Calculations with SevenNet-l3i5+D3(BJ) in SevenNet supply the Young's modulus, mean nearest-neighbour distance and Debye temperature of 8 crystals of space group I4/mmm, and these values make up the table below.

```
crystal       Young's modulus (GPa)  mean nearest-neighbour distance (Å)  elastic Debye temperature (K)
Cs2SnI4Br2                       12                                3.064                             96
Na5Cl4F                          32                                2.561                            289
Sr4Sb2O                          52                                2.819                            218
Zr2N2O                           83                                2.054                            341
Na2La2Si3O10                    164                                1.890                            542
Li2MgSb2O7                      172                                2.021                            559
Zr4HfO10                        249                                2.209                            547
Sc4AlN5                         365                                2.123                            881
```

The Debye temperature ranges from 96 K for Cs2SnI4Br2 to 881 K for Sc4AlN5. In most cases, the crystals whose Young's modulus is higher are also those whose Debye temperature is higher. Consider, as a counterexample, Sr4Sb2O and Na5Cl4F. The Young's modulus is 52 GPa for Sr4Sb2O and 32 GPa for Na5Cl4F, whereas the Debye temperature is 218 K and 289 K, so the Debye temperature of Sr4Sb2O is lower despite its higher Young's modulus.

Calculations of this kind leave open whether every one of these crystals can be made, and some of them exist only on paper.